For 10 films with (11-20) faces, we report the work function and mean nearest-neighbour distance as obtained from calculations with r2SCAN, run in the unnamed plane-wave code.

```
crystal          crystal structure                     film  work function (eV)  mean nearest-neighbour distance (Å)
LaY(11-20)                    P3m1                    7.4 Å               2.786                                3.477
La2Lu3Sc(11-20)                  –  11 Å, Sc at the surface               3.248                                3.420
ThPb(11-20)                   R-3m                    5.2 Å               3.237                                3.327
ThHg2(11-20)              P6_3/mmc                    9.7 Å               4.104                                3.008
ThAl2(11-20)                P6/mmm                    8.8 Å               4.133                                2.801
ThLuAl6(11-20)               P-6m2                   15.7 Å               3.785                                2.800
NbSi2(11-20)                P6_422                    6.4 Å               4.205                                2.540
AlCu(11-20)                   R-3m                    6.9 Å               4.475                                2.528
NiS(11-20)                     R3m                    9.4 Å               5.498                                2.193
ZrWC2(11-20)                 P-6m2                    7.7 Å               3.811                                2.124
```

Of all entries, NiS(11-20) has the largest work function, at 5.498 eV, while LaY(11-20) has the smallest work function, at 2.786 eV. Looking at the work function and the mean nearest-neighbour distance side by side, one tends to fall as the other rises: a larger work function mostly comes with a smaller mean nearest-neighbour distance.

Set against ZrWC2(11-20), NbSi2(11-20) breaks the pattern: with 4.205 eV its work function is larger than the 3.811 eV of ZrWC2(11-20), but with 2.540 Å its mean nearest-neighbour distance is larger than the 2.124 Å of ZrWC2(11-20). ThLuAl6(11-20) and ZrWC2(11-20) have nearly the same work function, 3.785 eV and 3.811 eV, but clearly different mean nearest-neighbour distances, 2.800 Å and 2.124 Å.